Calculations with rev-vdW-DF2 in CP2K gave the density of states near the Fermi level and mean nearest-neighbour distance of 18 films that contain hafnium. These values are collected in the table.

```
crystal              crystal structure                     film  DOS within 0.2 eV of the Fermi level (states/eV per atom)  mean nearest-neighbour distance (Å)
Hf2Ta3(100)                       C2/m                   20.7 Å                                                      1.316                                 2.82
HfPdBi(110)                       I4mm                    9.6 Å                                                      0.594                                 2.81
Hf2Ge2BiSb(100)                      –   8 Å, Bi at the surface                                                      0.648                                 2.80
Hf2Ge2SbAs(100)                      –   8 Å, As at the surface                                                      0.554                                 2.75
HfTaNbGe6(001)                       –  14 Å, Hf at the surface                                                      0.536                                 2.69
Hf2Ge2SbP(100)                       –    8 Å, P at the surface                                                      0.605                                 2.68
Hf2Nb3W3Si6Ge4(100)                  –  12 Å, Hf at the surface                                                      0.564                                 2.66
Zr2HfN3(001)                    I4/mmm                   20.6 Å                                                      0.340                                 2.24
Hf2CN(110)                      P4/mmm                    4.5 Å                                                      0.303                                 2.22
Hf2TaC3(010)                      Immm                    9.1 Å                                                      0.207                                 2.21
HfTa2C3(001)                    I4/mmm                   20.2 Å                                                      0.320                                 2.20
ZrHfN2(001)                   I4_1/amd                    9.1 Å                                                      0.416                                 2.20
HfTiN2(001)                       Pmmn                   12.5 Å                                                      0.524                                 2.13
Zr2Hf3W5C5(11-20)                    –   8 Å, Zr at the surface                                                      0.711                                 2.11
HfWC(11-20)                          –   8 Å, Hf at the surface                                                      0.711                                 2.11
Hf3Ta2W5C5(11-20)                    –   8 Å, Ta at the surface                                                      0.568                                 2.11
Hf3Nb2W5C5(11-20)                    –   8 Å, Nb at the surface                                                      0.602                                 2.11
HfN(11-20)                    wurtzite                    8.6 Å                                                      0.328                                 2.06
```

- The mean nearest-neighbour distance ranges from 2.06 Å for HfN(11-20) to 2.82 Å for Hf2Ta3(100).
- Knowing the density of states near the Fermi level of a crystal in this table says little about its mean nearest-neighbour distance.
- With 0.594 states/eV per atom and 0.602 states/eV per atom, the density of states near the Fermi level of HfPdBi(110) and Hf3Nb2W5C5(11-20) is nearly the same. The mean nearest-neighbour distance of HfPdBi(110) is 2.81 Å, that of Hf3Nb2W5C5(11-20) is 2.11 Å.